To get a feel for how such data can be read, we start from a table of 6 crystals of space group P31m that contain tellurium. Their shear modulus and lattice parameter a were calculated with PBEsol in VASP.

| crystal | shear modulus (GPa) | a (Å) |
|---|---|---|
| Mg3ZnCd2Te6 | 13.18 | 7.8262 |
| Mg6TeSe5 | 13.85 | 7.4053 |
| Mg3TeS2 | 14.97 | 7.2742 |
| Cd6TeSe3S2 | 15.33 | 7.4321 |
| Zn6Te3Se2S | 25.76 | 7.1051 |
| Zn6Te3SeS2 | 26.34 | 7.0494 |

As a rule of thumb for this table, a larger lattice parameter a mostly comes with a lower shear modulus, even if not every pair of crystals follows it. Not every pair follows the trend, however. Cd6TeSe3S2 has a larger lattice parameter a than Mg6TeSe5, with 7.4321 Å compared with 7.4053 Å, but its shear modulus of 15.33 GPa is higher than the 13.85 GPa of Mg6TeSe5. Of all the crystals listed, Mg3ZnCd2Te6 has the largest lattice parameter a (7.8262 Å) and Zn6Te3SeS2 the smallest (7.0494 Å). The mean lattice parameter a is 7.5019 Å for the 3 crystals that contain magnesium and 7.1955 Å for the crystals that remain. Keep in mind that this kind of calculation does not show whether all of these crystals can be made. Some of them are known only from theory.